Using GPAW at the PBEsol level, the volume per atom and maximum zone-centre phonon frequency without LO shift were computed for 7 crystals that contain zirconium, and the table below reports them.

```
crystal    structure  volume per atom (Å³)  max. phonon at Γ, no LO shift (cm⁻¹)
ZrHf3Se8       P-42m                23.010                                234.82
Zr3HfS8        P-43m                19.916                                381.26
ZrTiSi2         Pmmm                15.815                                374.04
BaZrN2          R-3m                15.568                                561.44
ZrSnPb2O6       P4mm                13.971                                762.97
ZrCdN2          R-3m                12.568                                585.86
ZrO        rock salt                11.604                                402.16
```

The two properties tend to move in opposite directions: where the maximum zone-centre phonon frequency without LO shift is higher, the volume per atom is usually smaller. Not every pair fits the tendency. The maximum zone-centre phonon frequency without LO shift of ZrSnPb2O6 (762.97 cm⁻¹) is higher than that of ZrO (402.16 cm⁻¹), but the volume per atom of ZrSnPb2O6, 13.971 Å³, is larger than the 11.604 Å³ found for ZrO. Of the crystals in the table, ZrHf3Se8 has the largest volume per atom, at 23.010 Å³, and ZrO the smallest volume per atom, at 11.604 Å³.